**Band gap and ionisation energy in sheets that contain sulfur**

This table covers 7 sheets that contain sulfur. Its columns hold the band gap and ionisation energy, which we obtain from vdW-DF-cx calculations in VASP 6.6.1. PBE+D3(BJ) supplies the relaxed structures on which these calculations rest.

```
crystal,form,band gap (eV),ionisation energy (eV)
In2S3,2 layers,0.757,6.8
ZrHf2S6,2 layers,1.033,6.4
GaS,"turned 180°, S over Ga",2.074,6.1
Cu2WS4,3 layers,1.444,5.8
In2SeS,4 layers,0.808,5.7
Mo2Se3S,2 layers,1.149,5.5
MoS2,4 layers,0.899,5.4
```

Knowing the band gap of a crystal in this table tells us little about its ionisation energy. Of all entries, In2S3 shows the highest ionisation energy (6.8 eV), while MoS2 shows the lowest ionisation energy (5.4 eV).